Calculated values only: change in volume per atom and distance to the site's neighbours of 6 lead-doped crystals, obtained with UPET 0.3.1 at the PET-OMat-S level.

```
crystal  crystal structure                      defect  change in volume (%)  mean distance to neighbours (Å)
AlB2                P6/mmm  Pb-doped, cell of 54 atoms                 4.223                            2.583
GaP               wurtzite  Pb-doped, cell of 36 atoms                 2.045                            2.617
TiAl6Mo               C2/m  Pb-doped, cell of 48 atoms                 2.816                            2.955
Sc2O3                 C2/m  Pb-doped, cell of 30 atoms                 3.211                            2.333
Al3InN4              Pm-3m  Pb-doped, cell of 32 atoms                 1.908                            2.167
Sr5CdO6               Pmmm  Pb-doped, cell of 24 atoms                 0.368                            2.631
```

Between Pb-doped Al3InN4 (2.167 Å) and Pb-doped TiAl6Mo (2.955 Å) lies the whole spread of distance to the site's neighbours in this table. For these entries, change in volume per atom and distance to the site's neighbours appear unrelated.